This table gathers calculated values of band gap and effective electron mass for 8 single layers. The calculations used LDA and were run in FLEUR. The crystal structures were relaxed beforehand with r2SCAN+D3(BJ).

| crystal | band gap (eV) | electron mass (mₑ) |
|---|---|---|
| SnO2 | 2.7 | 0.346 |
| In2TeSe | 1.0 | 0.161 |
| Bi2Se3 | 0.8 | 0.101 |
| SiSeS | 0.6 | 0.244 |
| WS2 | 1.8 | 0.294 |
| CdCl2 | 3.7 | 0.444 |
| ZrNCl | 1.9 | 0.585 |
| Sb2Te3 | 0.7 | 0.089 |

The band gap is largest for CdCl2 (3.7 eV) and smallest for SiSeS (0.6 eV). As a general tendency, the effective electron mass is larger in crystals whose band gap is larger. Bi2Se3 and SiSeS go against this trend: Bi2Se3 has the larger band gap of the two (0.8 eV against 0.6 eV), yet its effective electron mass is smaller (0.101 mₑ against 0.244 mₑ). The 3 crystals that contain selenium have a mean band gap of 0.8 eV, compared with 2.2 eV for the rest.